UPET 0.3.1 calculations with PET-OMat-S+D3(BJ) gave the density and mean nearest-neighbour distance of the 8 crystals that contain antimony in the table. Mean atomic masses come from the chemical formulas, not from the calculations.

```json
[
  {"crystal": "BiSb5Te6Se3 (Cm)", "density (g/cm³)": 6.64, "mean atomic mass (u)": 121, "mean nearest-neighbour distance (Å)": 2.983},
  {"crystal": "Bi2Sb2Te3SeS2 (Cm)", "density (g/cm³)": 6.72, "mean atomic mass (u)": 119, "mean nearest-neighbour distance (Å)": 2.833},
  {"crystal": "RhSb3 (Im-3)", "density (g/cm³)": 7.83, "mean atomic mass (u)": 117, "mean nearest-neighbour distance (Å)": 2.614},
  {"crystal": "BaSbCl (Cc)", "density (g/cm³)": 4.44, "mean atomic mass (u)": 98, "mean nearest-neighbour distance (Å)": 2.930},
  {"crystal": "ScSbTe2S (R3m)", "density (g/cm³)": 5.53, "mean atomic mass (u)": 91, "mean nearest-neighbour distance (Å)": 2.795},
  {"crystal": "AlIn3SbAsP2 (Pm)", "density (g/cm³)": 4.85, "mean atomic mass (u)": 79, "mean nearest-neighbour distance (Å)": 2.531},
  {"crystal": "Al2GaSb2As (P3m1)", "density (g/cm³)": 4.56, "mean atomic mass (u)": 74, "mean nearest-neighbour distance (Å)": 2.557},
  {"crystal": "Al4Sb2AsP (P-42m)", "density (g/cm³)": 3.78, "mean atomic mass (u)": 57, "mean nearest-neighbour distance (Å)": 2.479}
]
```

On the whole, the mean atomic mass is higher for crystals whose mean nearest-neighbour distance is larger. Not every pair fits. Although the mean nearest-neighbour distance of BaSbCl is larger than that of Bi2Sb2Te3SeS2 (2.930 Å, 2.833 Å), its mean atomic mass, 98 u, is lower than the 119 u of Bi2Sb2Te3SeS2. The mean nearest-neighbour distance ranges from 2.479 Å for Al4Sb2AsP to 2.983 Å for BiSb5Te6Se3.